The outward shift of the neighbours, defect formation energy and maximum shift of a host atom of 9 point defects in crystals that contain oxygen are given in the table. All of them were obtained from calculations with SevenNet-0 in SevenNet.

| crystal | crystal structure | defect | mean outward shift of neighbours (Å) | defect formation energy (eV) | max. shift of a host atom (Å) |
|---|---|---|---|---|---|
| ZrHfO4 | Pmmn | Hf vacancy, cell of 47 atoms | 0.29 | 15.869 | 0.37 |
| ZrTi3O8 | Cm | Ti vacancy (site 2 of 3), cell of 35 atoms | 0.25 | 12.962 | 0.72 |
| Sc4ZrHfO10 | Amm2 | O vacancy (next to 2 Sc and 1 Zr), cell of 31 atoms | 0.12 | 6.600 | 0.20 |
| Be4TeO7 | F-43m | O vacancy (4-fold site), cell of 47 atoms | 0.30 | 6.083 | 0.30 |
| MgZnO2 | R-3m | O vacancy, cell of 27 atoms | -0.10 | 5.662 | 0.33 |
| BaTiO3 | Amm2 | O vacancy (next to 2 Ti), cell of 29 atoms | 0.11 | 5.510 | 0.22 |
| AlGa3O6 | Cm | O vacancy (site 4 of 6), cell of 29 atoms | -0.01 | 5.304 | 0.42 |
| Li3Al2GaO6 | C2/m | Li vacancy (site 1 of 2), cell of 35 atoms | 0.05 | 4.044 | 0.07 |
| SiGeO4 | P-42_1m | Ge-on-Si antisite, cell of 24 atoms | 0.07 | 3.061 | 0.09 |

Of the crystals in the table, the Hf vacancy in ZrHfO4 has the highest defect formation energy (15.869 eV) and the Ge-on-Si antisite in SiGeO4 the lowest defect formation energy (3.061 eV). On the whole, the defect formation energy goes up with the outward shift of the neighbours: where the outward shift of the neighbours is larger, the defect formation energy is mostly higher too. The tendency does not hold for the Ge-on-Si antisite in SiGeO4 and the O vacancy in MgZnO2. Although the Ge-on-Si antisite in SiGeO4 has a larger outward shift of the neighbours (0.07 Å against -0.10 Å), its defect formation energy (3.061 eV) is lower than that of the O vacancy in MgZnO2 (5.662 eV). The 3 crystals that contain zirconium have a mean defect formation energy of 11.810 eV, the others one of 4.944 eV.